## Data: transverse speed of sound, density and bulk modulus of crystals of space group F-43m

For each of 16 crystals of space group F-43m, the table gives transverse speed of sound, density and bulk modulus. These are PBEsol results obtained with VASP.

| crystal | transverse speed of sound (km/s) | density (g/cm³) | bulk modulus (GPa) |
|---|---|---|---|
| Na2AlIn | 2.226 | 3.482 | 29.9 |
| CsNaGeF6 | 1.771 | 3.726 | 29.6 |
| TiAlRuW | 2.497 | 10.102 | 211.1 |
| ZnWO4 | 1.798 | 3.348 | 67.2 |
| TaNbRuW | 2.870 | 14.645 | 264.9 |
| RbKPtI6 | 1.040 | 5.247 | 13.3 |
| SiCO4 | 5.735 | 2.153 | 184.4 |
| TaRuWMo | 2.845 | 15.104 | 289.3 |
| CsKB6H6 | 1.630 | 2.117 | 14.9 |
| BaTaAlPbO6 | 3.409 | 8.739 | 181.7 |
| RbKPtCl6 | 1.480 | 3.757 | 14.9 |
| TiAlFeCo | 4.474 | 6.676 | 206.7 |
| LuInCuAu | 1.567 | 12.420 | 109.0 |
| ReTeS | 2.248 | 9.104 | 82.2 |
| Li2InRh | 2.075 | 6.379 | 80.2 |
| CsRbPtI6 | 1.039 | 5.534 | 11.9 |

- The transverse speed of sound of SiCO4, 5.735 km/s, is the highest in the table. That of CsRbPtI6, 1.039 km/s, is the lowest.
- Bulk modulus and transverse speed of sound tend to rise together: where bulk modulus is higher, transverse speed of sound is mostly higher.
- TaRuWMo and SiCO4 depart from this. The bulk modulus of TaRuWMo is higher (289.3 GPa against 184.4 GPa), but its transverse speed of sound is lower (2.845 km/s against 5.735 km/s).
- For SiCO4 and BaTaAlPbO6, bulk modulus is almost the same (184.4 GPa, 181.7 GPa), while transverse speed of sound is clearly not (5.735 km/s, 3.409 km/s).